For 12 point defects in crystals that contain indium, the outward shift of the neighbours, defect formation energy and maximum shift of a host atom were calculated with VASP at the PBEsol level and are given in the table.

```
crystal	crystal structure	defect	mean outward shift of neighbours (Å)	defect formation energy (eV)	max. shift of a host atom (Å)
In2BAsP2	I-4m2	As-on-B antisite, cell of 30 atoms	0.429	-1.07	0.470
GaInN2	R3m	In-on-Ga antisite, cell of 28 atoms	0.162	0.94	0.162
AlGa2InP4	P-4m2	In-on-Ga antisite, cell of 32 atoms	0.133	0.47	0.135
Y2Sc3InN6	Cm	In-on-Y antisite (site 1 of 2), cell of 24 atoms	0.004	4.07	0.066
ScInCu2O4	R-3m	Cu-on-In antisite, cell of 32 atoms	-0.083	2.92	0.133
In2SbP	R3m	P-on-In antisite (next to 3 P and 1 Sb), cell of 28 atoms	-0.117	2.15	0.245
InSbSe3	–	Se-on-Sb antisite, sheet, cell of 20 atoms	-0.135	1.21	0.195
LiIn	CsCl type	Li vacancy, cell of 31 atoms	-0.137	0.86	0.137
In4SbAs2P	R3m	P-on-Sb antisite, cell of 32 atoms	-0.179	-0.36	0.219
Ga5InAs4P2	Pm	As vacancy (site 1 of 4), cell of 23 atoms	-0.179	2.53	0.752
AlGaInSb3	P3m1	Sb vacancy (next to 1 Al and 3 In), cell of 23 atoms	-0.340	2.09	0.533
In5Sb2As3	R3m	As vacancy (site 3 of 3), cell of 29 atoms	-0.382	1.97	1.140
```

The values show no clear connection between defect formation energy and outward shift of the neighbours. For the 5 crystals that contain phosphorus, the mean defect formation energy is 0.74 eV. The rest have a mean of 2.01 eV. The highest defect formation energy in the table is that of the In-on-Y antisite in Y2Sc3InN6, 4.07 eV, and the lowest is that of the As-on-B antisite in In2BAsP2, -1.07 eV. The energies listed are for neutral defects, where atoms are exchanged with the pure elements.